Below are calculated density and mean nearest-neighbour distance for 17 crystals of four elements. The calculations used r2SCAN and ran in VASP. One column needs no calculation. The mean atomic mass comes straight from the formula.

| crystal | density (g/cm³) | mean atomic mass (u) | mean nearest-neighbour distance (Å) |
|---|---|---|---|
| Cs4CdPb3Br12 (Im-3m) | 4.64 | 111 | 3.1216 |
| Sn2Pb3Te3Se2 (I4mm) | 7.28 | 140 | 3.0071 |
| Y4SbAsS3 (P-6m2) | 4.55 | 72 | 2.7910 |
| Ge4SnTe4Se (Cm) | 5.90 | 100 | 2.7698 |
| Zn3Cd2Te4Se (R3m) | 5.61 | 101 | 2.6509 |
| Pd4Ge2SnPb (P2_1) | 10.18 | 112 | 2.5803 |
| TiCdCu2Se4 (I-42m) | 5.37 | 75 | 2.4490 |
| Ti4W2CN (P-3m1) | 9.12 | 73 | 2.2880 |
| La2HfPbO6 (P4/mmm) | 8.23 | 76 | 2.2541 |
| LiMgCo12P8 (P-6m2) | 6.76 | 45 | 2.2443 |
| NbMo3SiC3 (Immm) | 7.73 | 56 | 2.2034 |
| Si3Ge3Pb2C2 (R3m) | 6.14 | 74 | 2.1892 |
| TaNb2VN4 (Pmm2) | 9.53 | 59 | 2.1720 |
| Ba2TaPO6 (P4/mmm) | 7.09 | 58 | 2.1585 |
| LiLaSb2O7 (I-4m2) | 5.58 | 46 | 2.0304 |
| BaSr2Nb2O8 (R3m) | 4.88 | 48 | 1.9968 |
| NaCSN (R3m) | 1.74 | 20 | 1.6327 |

At the top for mean nearest-neighbour distance stands Cs4CdPb3Br12, with 3.1216 Å. At the bottom stands NaCSN, with 1.6327 Å. As a rule, the mean nearest-neighbour distance goes up with the mean atomic mass. It is a tendency, not a law. La2HfPbO6 and Y4SbAsS3 go against the trend. The mean atomic mass is 76 u for La2HfPbO6 and 72 u for Y4SbAsS3. But the mean nearest-neighbour distance is 2.2541 Å for La2HfPbO6 and 2.7910 Å for Y4SbAsS3, so it is smaller for La2HfPbO6.